Below you will find 8 crystals of space group I-42m. Their volume per atom and band gap were calculated with r2SCAN, and the unnamed code was the program used.

```
crystal,volume per atom (Å³),band gap (eV)
In4GeSb2Se,32.467,0.000
Mn2GaAgTe4,31.323,0.354
ZnAu2SnS4,22.591,0.000
ZnAl2SiAs4,22.183,1.637
Mg2InCuS4,21.940,1.528
TiCdCu2S4,20.075,0.870
LaLuY2O6,14.698,3.324
LaLuSc2O6,12.608,3.928
```

One trend stands out: when the volume per atom is larger, the band gap is in most cases smaller. Not every pair follows it. Compare ZnAl2SiAs4 and TiCdCu2S4: the volume per atom of ZnAl2SiAs4 is 22.183 Å³, that of TiCdCu2S4 is 20.075 Å³, but for the band gap we find 1.637 eV for ZnAl2SiAs4 and 0.870 eV for TiCdCu2S4, so the band gap of ZnAl2SiAs4 is larger. Look at ZnAu2SnS4 next to ZnAl2SiAs4. Both have about the same volume per atom (22.591 Å³ against 22.183 Å³), but the band gap is 0.000 eV for ZnAu2SnS4 and 1.637 eV for ZnAl2SiAs4. Looking down the column, In4GeSb2Se has the largest volume per atom in the table (32.467 Å³), while LaLuSc2O6 has the smallest (12.608 Å³).